# Computed density of states at the Fermi level and density for crystals that contain bismuth

For 17 crystals that contain bismuth, the density of states at the Fermi level and density given below were obtained from PBEsol calculations carried out in Quantum ESPRESSO 7.5.

\begin{tabular}{lrr}
\hline
crystal & DOS at the Fermi level (states/eV per atom) & density (g/cm³) \\
\hline
K2HgBiF6 (Fm-3m) & 0.321 & 4.8 \\
Al2BiP (R3m) & 0.035 & 4.8 \\
Rb2HgBiF6 (Fm-3m) & 0.330 & 5.4 \\
Cs2HgBiF6 (Fm-3m) & 0.350 & 6.0 \\
Mg2VBiN4 (I-4m2) & 0.438 & 6.8 \\
Mg2NbBiN4 (I-4m2) & 0.142 & 7.0 \\
InBi (zinc blende) & 0.091 & 7.1 \\
Mg2BiSbN4 (I-4m2) & 0.182 & 7.3 \\
Tl2HgBiF6 (Fm-3m) & 0.278 & 7.5 \\
ScBi (rock salt) & 0.190 & 8.1 \\
Mg2TaBiN4 (I-4m2) & 0.092 & 8.5 \\
NbPb2BiO6 (P4/mmm) & 0.207 & 9.0 \\
VPb2BiO6 (P4/mmm) & 0.170 & 9.1 \\
InBi (Pmmn) & 0.440 & 9.3 \\
InBi (R-3m) & 0.563 & 9.4 \\
Bi2TeO2 (I4/mmm) & 0.038 & 9.6 \\
TaPb2BiO6 (P4/mmm) & 0.188 & 10.0 \\
\hline
\end{tabular}

Among these crystals, InBi (R-3m) has the highest density of states at the Fermi level (0.563 states/eV per atom) and Al2BiP the lowest density of states at the Fermi level (0.035 states/eV per atom). No clear relation between density of states at the Fermi level and density is apparent in this table.

Not all of these crystals are necessarily makeable, and calculations of this kind do not decide the matter. Some exist only on paper.